Computed density and mean nearest-neighbour distance for crystals of space group Pm that contain tin

This brief covers 9 crystals of space group Pm that contain tin. Their density and mean nearest-neighbour distance, as listed in the table, were calculated with PET-OMAD-S in UPET 0.3.1. Unlike the other columns, the mean atomic mass is determined by the formula alone.

| crystal | density (g/cm³) | mean atomic mass (u) | mean nearest-neighbour distance (Å) |
|---|---|---|---|
| CrSnO5 | 4.842 | 35.81 | 1.79 |
| MoSnO5 | 5.163 | 42.09 | 1.88 |
| ZnAl2SnN4 | 5.123 | 36.76 | 1.92 |
| ZnGa2SnN4 | 6.355 | 47.45 | 1.96 |
| Si4GeSn2C5 | 5.041 | 40.20 | 1.99 |
| ZnIn2SnN4 | 6.714 | 58.72 | 2.07 |
| Ni3Cu3Sn2 | 9.637 | 75.52 | 2.56 |
| Cu5AgSn2 | 9.448 | 82.88 | 2.63 |
| Cu2AgAuPd2Sn2 | 11.442 | 110.27 | 2.70 |

In general, the mean nearest-neighbour distance is larger where the mean atomic mass is higher, although the trend is not strict. MoSnO5 and ZnAl2SnN4 run against this tendency. The mean atomic mass of MoSnO5 is higher (42.09 u against 36.76 u), yet its mean nearest-neighbour distance is smaller (1.88 Å against 1.92 Å). Among the crystals listed, Cu2AgAuPd2Sn2 has the largest mean nearest-neighbour distance (2.70 Å) and CrSnO5 the smallest (1.79 Å).